This table covers 8 films that contain antimony. Its columns give the work function, density of states near the Fermi level and maximum atomic spin moment, computed with PBE using SIESTA 5.4.2. The structures were relaxed beforehand. That was done with PBEsol.

| crystal | crystal structure | film | work function (eV) | DOS within 0.2 eV of the Fermi level (states/eV per atom) | max. spin moment of an atom (μB) |
|---|---|---|---|---|---|
| Mn2NiAuSb2(11-20) | R3m | 6.4 Å | 4.30 | 0.50 | 4.23 |
| CrSb2(001) | Pnnm | 6.3 Å | 4.04 | 0.54 | 3.90 |
| MnPtSb2(11-20) | – | 8 Å, Pt at the surface | 4.81 | 0.57 | 2.58 |
| MnSb(11-20) | NiAs type | 8.0 Å | 4.13 | 0.59 | 3.60 |
| Ba3Mn6Sb2P4(101) | – | 11 Å, Sb at the surface | 4.07 | 0.69 | 3.12 |
| MnNiSb2(11-20) | – | 8 Å, Ni at the surface | 4.60 | 0.74 | 2.65 |
| TiMnSb2(11-20) | – | 8 Å, Ti at the surface | 3.81 | 0.79 | 3.02 |
| FeSb(10-10) | NiAs type | 13.7 Å | 4.38 | 1.12 | 1.88 |

Put the density of states near the Fermi level next to the maximum atomic spin moment. Where the density of states near the Fermi level is higher, the maximum atomic spin moment is mostly smaller. Ba3Mn6Sb2P4(101) and MnPtSb2(11-20) break the pattern. The density of states near the Fermi level of Ba3Mn6Sb2P4(101) is higher: 0.69 states/eV per atom against 0.57 states/eV per atom. But its maximum atomic spin moment is larger: 3.12 μB against 2.58 μB. In the table, FeSb(10-10) has the highest density of states near the Fermi level. That value is 1.12 states/eV per atom. At the other end sits Mn2NiAuSb2(11-20), with 0.50 states/eV per atom.